## Tabulated band gaps for crystals of space group R3

The following table gives the calculated band gaps of 13 crystals of space group R3. The calculations were carried out with HSE06@PBE in GPAW. The crystal structures had been relaxed beforehand with LDA. The mean atomic mass given in the table is not a result of the calculations but follows directly from the formula.

| crystal | mean atomic mass (u) | band gap (eV) |
|---|---|---|
| MgZnSi2O6 | 24.18 | 6.965 |
| NaLiNb2O6 | 31.17 | 6.052 |
| Al3InO6 | 29.18 | 5.646 |
| Mg2GeSnO6 | 33.59 | 5.163 |
| Al2GaInO6 | 33.45 | 5.069 |
| Si3Ge3N8 | 29.59 | 4.723 |
| Na2TaNbO6 | 41.58 | 4.662 |
| AlGa2InO6 | 37.72 | 4.605 |
| Hf3Si3N8 | 52.27 | 4.127 |
| AlIn3O6 | 46.74 | 3.535 |
| SnPbBi2O6 | 83.99 | 3.183 |
| Li2NbBiO6 | 41.18 | 3.020 |
| AlGa2InS6 | 47.36 | 2.144 |

Crystals with a higher mean atomic mass tend to have a smaller band gap. An exception is provided by Hf3Si3N8 and Li2NbBiO6. The mean atomic mass is higher for Hf3Si3N8, at 52.27 u compared with 41.18 u, yet the band gap of Hf3Si3N8 is larger, at 4.127 eV compared with 3.020 eV. At one end of the range lies MgZnSi2O6, with a band gap of 6.965 eV, and at the other end lies AlGa2InS6, with a band gap of 2.144 eV.